Values of substitution energy, change in volume per atom and distance to the site's neighbours obtained for point defects in crystals that contain carbon

This section records the substitution energy, change in volume per atom and distance to the site's neighbours calculated for 9 point defects in crystals that contain carbon. All values came from PET-OMAD-S calculations carried out in UPET.

| crystal | crystal structure | defect | substitution energy (eV) | change in volume (%) | mean distance to neighbours (Å) |
|---|---|---|---|---|---|
| Si5C | P3m1 | P-doped, cell of 24 atoms | -1.659 | 4.7 | 2.3989 |
| Si4SnC5 | P3m1 | N-doped, cell of 40 atoms | -1.313 | -0.4 | 1.9525 |
| Si3C | R-3m | P-doped, cell of 32 atoms | -0.588 | 3.9 | 2.2976 |
| HfSiC2 | R3m | Ga-doped, cell of 48 atoms | 1.442 | 0.6 | 2.1073 |
| HfTa4C5 | R-3m | Ti-doped, cell of 40 atoms | 0.222 | -0.9 | 2.2263 |
| ZrTiC2 | R-3m | Sc-doped, cell of 28 atoms | 1.123 | 1.5 | 2.2698 |
| Ta5NbC6 | P2/m | Ti-doped, cell of 24 atoms | -0.873 | -0.7 | 2.1984 |
| HfTiCN | I-4m2 | V-doped, cell of 32 atoms | 1.553 | -0.5 | 2.2050 |
| ZrTaC2 | R-3m | B-doped, cell of 28 atoms | 0.623 | 0.7 | 2.3002 |

A larger change in volume per atom was usually found in the crystals whose distance to the site's neighbours was larger. Compared with N-doped Si4SnC5, Ti-doped HfTa4C5 had a larger distance to the site's neighbours, 2.2263 Å against 1.9525 Å, and yet a smaller change in volume per atom, -0.9 % against -0.4 %, contrary to the tendency. V-doped HfTiCN and Ga-doped HfSiC2 formed another exception. Even though V-doped HfTiCN showed a larger distance to the site's neighbours than Ga-doped HfSiC2 (2.2050 Å and 2.1073 Å), the change in volume per atom calculated for V-doped HfTiCN, -0.5 %, was smaller than the 0.6 % calculated for Ga-doped HfSiC2.

Only neutral defects were considered, and the reference for exchanged atoms was the pure elements.